# Calculated band gap and lattice parameter a of crystals of space group Pnnm that contain arsenic

Here you find 7 crystals of space group Pnnm that contain arsenic with their band gap and lattice parameter a, each calculated with PBE in GPAW 26.7.0.

<table>
<tr><th>crystal</th><th>band gap (eV)</th><th>a (Å)</th></tr>
<tr><td>NiAs2</td><td>0.000</td><td>4.7799</td></tr>
<tr><td>AgAs2</td><td>0.000</td><td>3.8506</td></tr>
<tr><td>CoAs2</td><td>0.000</td><td>5.1194</td></tr>
<tr><td>CuAs2</td><td>0.000</td><td>4.7437</td></tr>
<tr><td>FeAs2</td><td>0.269</td><td>5.3152</td></tr>
<tr><td>RuAs2</td><td>0.438</td><td>5.4865</td></tr>
<tr><td>OsAs2</td><td>0.588</td><td>5.4735</td></tr>
</table>

The lattice parameter a ranges from 3.8506 Å for AgAs2 up to 5.4865 Å for RuAs2. As the band gap rises, the lattice parameter a tends to rise too. Compare OsAs2 and RuAs2: the band gap is 0.588 eV for OsAs2 and 0.438 eV for RuAs2, while the lattice parameter a is 5.4735 Å and 5.4865 Å. So OsAs2 has the larger band gap but a smaller lattice parameter a.